For 11 crystals that contain rhodium, the table shows maximum zone-centre phonon frequency without LO shift and elastic constant C12. These are results of SevenNet-0 calculations run in SevenNet 0.13.0.

```
crystal     structure  max. phonon at Γ, no LO shift (cm⁻¹)  C12 (GPa)
TaRhIr2        P4/mmm                                 129.1      270.9
FeRh        CsCl type                                 180.1      217.7
TiCo3Rh3W       P-4m2                                 199.4      200.6
CuRh          WC type                                 241.7      194.8
TiNbRhMo        F-43m                                 138.4      194.1
Al4NiRhIr2       P4mm                                 403.2      192.8
Al3NiRhIr        P3m1                                 267.4      169.7
Ta2CuRh        I4/mmm                                 209.8      162.6
AlCuAgRh        F-43m                                 228.7      152.8
Al4AgRhRu2       R-3m                                 295.0      148.5
Al3NiPtRh        P3m1                                 265.9      146.1
```

Crystals with a higher elastic constant C12 mostly have a lower maximum zone-centre phonon frequency without LO shift. Not every pair follows the tendency. Al4NiRhIr2 has a higher elastic constant C12 than AlCuAgRh (192.8 GPa and 152.8 GPa), but its maximum zone-centre phonon frequency without LO shift is higher (403.2 cm⁻¹ and 228.7 cm⁻¹). TiCo3Rh3W and TiNbRhMo give one more counter-example. With the higher elastic constant C12 of the two, 200.6 GPa against 194.1 GPa, TiCo3Rh3W still has the higher maximum zone-centre phonon frequency without LO shift: 199.4 cm⁻¹ against 138.4 cm⁻¹. Mean elastic constant C12: 162.0 GPa for the 5 crystals that contain aluminium, 206.8 GPa for the rest. TaRhIr2 has the highest elastic constant C12 in the table, at 270.9 GPa, and Al3NiPtRh the lowest, at 146.1 GPa.